Listed below are the band gaps of 20 crystals that contain bromine, as calculated with PBEsol in Quantum ESPRESSO. Before these calculations, the crystal structures had been relaxed with PBE. Unlike the other columns, the mean atomic mass was not calculated but taken from the formula. Not all of the crystals here are known to be makeable, and calculations like these cannot show it. Some exist only on paper.

| crystal | structure | mean atomic mass (u) | band gap (eV) |
|---|---|---|---|
| Rb3BrCl2 | P-3m1 | 67.87 | 4.270 |
| Tl3PBr6 | Fm-3m | 112.35 | 0.607 |
| CsGeBr3 | R3m | 89.05 | 1.415 |
| CsCaBrCl2 | P4/mmm | 64.76 | 4.748 |
| Cs3BrCl2 | P-3m1 | 91.59 | 4.533 |
| Co2PBr | P-6m2 | 57.19 | 0.000 |
| Cu2IBr | Pmc2_1 | 83.47 | 0.631 |
| TiBrCl | P4/nmm | 54.41 | 0.653 |
| Rb3Na2Br5 | I4/mmm | 70.19 | 3.701 |
| Na4LiBr5 | I4/mmm | 49.84 | 3.917 |
| La3GaBr3 | Pm-3m | 103.74 | 0.000 |
| CaMgAsBr | Pmm2 | 54.80 | 0.920 |
| Cs6IBrO2 | P4/mmm | 103.63 | 0.332 |
| Tl3Br2Cl | P-6m2 | 134.73 | 2.009 |
| PdPBr | P2_12_12_1 | 72.43 | 0.163 |
| PdAsBr | P2_12_12_1 | 87.08 | 0.000 |
| Cs3PBr6 | Fm-3m | 90.91 | 2.536 |
| SrLi4Se2Br2 | P4/mmm | 48.13 | 2.607 |
| InTlBrCl | P4mm | 108.64 | 1.621 |
| Rb2SnBr6 | Fm-3m | 85.45 | 1.226 |

A close match in mean atomic mass does not mean a close match in band gap. Cs3BrCl2 has 91.59 u and Cs3PBr6 90.91 u, yet the band gap is 4.533 eV for the one and 2.536 eV for the other. No clear connection between mean atomic mass and band gap can be seen in these data.